We calculated the transverse speed of sound and lattice parameter a of 11 crystals of space group Cmmm that contain sulfur with PET-OMAD-S, using UPET. The results are collected in the table.

\begin{tabular}{lrr}
\hline
crystal & transverse speed of sound (km/s) & a (Å) \\
\hline
NaBiS2 & 2.240 & 8.099 \\
Mg2Cd2SeS3 & 2.890 & 7.598 \\
W2MoS3O6 & 3.857 & 8.514 \\
W2MoS8O & 3.153 & 9.020 \\
W2MoS9 & 3.017 & 8.979 \\
Ta3WS8 & 2.303 & 8.411 \\
Mg2SnPbS4 & 2.416 & 7.874 \\
W2MoS6O3 & 3.786 & 9.086 \\
TiMoS4 & 3.060 & 8.200 \\
Cd2SnPbS4 & 2.007 & 7.959 \\
Pb3SeS2 & 1.744 & 5.974 \\
\hline
\end{tabular}

The transverse speed of sound ranges from 1.744 km/s for Pb3SeS2 to 3.857 km/s for W2MoS3O6. Crystals with a larger lattice parameter a mostly have a higher transverse speed of sound as well. Compare NaBiS2 with Mg2Cd2SeS3. The lattice parameter a of NaBiS2 is larger (8.099 Å against 7.598 Å), while its transverse speed of sound is lower (2.240 km/s against 2.890 km/s), contrary to the tendency. The mean transverse speed of sound is 3.599 km/s for the 3 crystals that contain oxygen and 2.460 km/s for all others.